For 10 crystals that contain fluorine, the density, mean nearest-neighbour distance, minimum direct gap and formation energy were calculated with r2SCAN+D3(BJ) in VASP and are given below.

| crystal | structure | density (g/cm³) | mean nearest-neighbour distance (Å) | minimum direct gap (eV) | formation energy (eV/atom) |
|---|---|---|---|---|---|
| TiAs2O6F2 | P-3m1 | 3.7 | 1.6926 | 2.913 | -2.06 |
| NbAlF8 | Amm2 | 3.5 | 1.7627 | 4.820 | -3.42 |
| MgAu2F12 | P-4m2 | 4.8 | 1.9464 | 1.745 | -1.43 |
| InAuF4 | Cmmm | 6.4 | 2.1334 | 0.212 | -1.86 |
| Na2CdCl2F2 | P4/mmm | 2.7 | 2.4724 | 4.629 | -2.13 |
| BaPbF4 | P4/nmm | 6.8 | 2.3791 | 4.628 | -3.38 |
| Rb2CdCl2F2 | P4/mmm | 3.5 | 2.5677 | 4.655 | -2.36 |
| SnH4N2F2 | C2/m | 3.8 | 1.3097 | 3.883 | -1.12 |
| ZrF4 | Ccce | 4.6 | 2.1121 | 6.223 | -4.00 |
| ScNbF8 | Amm2 | 4.1 | 1.9532 | 4.644 | -3.65 |

Across the table, the minimum direct gap largely falls as the formation energy rises. SnH4N2F2 and InAuF4 do not follow this: SnH4N2F2 has the higher formation energy (-1.12 eV/atom against -1.86 eV/atom), but its minimum direct gap is larger (3.883 eV against 0.212 eV).